Calculated effective electron mass, formation energy and minimum direct gap of crystals that contain mercury

We calculated the effective electron mass, formation energy and minimum direct gap of 6 crystals that contain mercury with LDA, using the unnamed plane-wave code, and list them in the following table.

```
crystal,structure,electron mass (mₑ),formation energy (eV/atom),minimum direct gap (eV)
Mg2HgSeS2,Cm,0.18,-1.0153,1.50
Hg4ICl7,Pm,0.28,-0.6811,0.63
Zn2HgSeS2,Cm,0.08,-0.6150,0.69
Mg2CdHg2Te3S2,Cm,0.07,-0.5728,0.35
MgZn3Hg2Se6,P31m,0.06,-0.5717,0.48
Be2Cd2HgTe5,R3m,0.07,-0.2274,0.50
```

A higher formation energy mostly goes with a smaller effective electron mass, though not in every case. Compared with Mg2HgSeS2, Hg4ICl7 has a higher formation energy (-0.6811 eV/atom versus -1.0153 eV/atom) and yet a larger effective electron mass (0.28 mₑ versus 0.18 mₑ).

The 3 crystals that contain sulfur have a mean formation energy of -0.7344 eV/atom, the others one of -0.4934 eV/atom. The highest formation energy in the table belongs to Be2Cd2HgTe5 (-0.2274 eV/atom), the lowest formation energy to Mg2HgSeS2 (-1.0153 eV/atom).